**Maximum atomic spin moments across crystals that contain tellurium**

The table lists the maximum atomic spin moments of 6 crystals that contain tellurium, calculated with optB88-vdW in VASP. All calculations start from geometries previously relaxed with r2SCAN. The mean atomic mass requires no calculation beyond the formula and is given for reference.

| crystal | structure | mean atomic mass (u) | max. spin moment of an atom (μB) |
|---|---|---|---|
| Fe2TeS6 | P4_2/mnm | 47.96 | 1.8 |
| CrTe | NiAs type | 89.80 | 3.7 |
| Mn2GaAgTe4 | I-42m | 99.73 | 4.2 |
| Fe2TeO6 | P4_2/mnm | 37.25 | 3.4 |
| Fe2TeSe6 | P4_2/mnm | 79.24 | 2.1 |
| Mn4GeTe5 | R-3m | 93.04 | 4.2 |

The group series Fe2TeO6 3.4 μB, Fe2TeS6 1.8 μB, Fe2TeSe6 2.1 μB gives no uniform trend in maximum atomic spin moment. As a rule, though not without exception, the crystals with a higher mean atomic mass also show a larger maximum atomic spin moment.

The tendency does not hold for Fe2TeS6 and Fe2TeO6. Although Fe2TeS6 has a higher mean atomic mass (47.96 u, against 37.25 u for Fe2TeO6), its maximum atomic spin moment of 1.8 μB is smaller than the 3.4 μB of Fe2TeO6. Averaged over the 3 crystals that contain iron, the maximum atomic spin moment is 2.4 μB. For the remaining crystals the mean is 4.0 μB.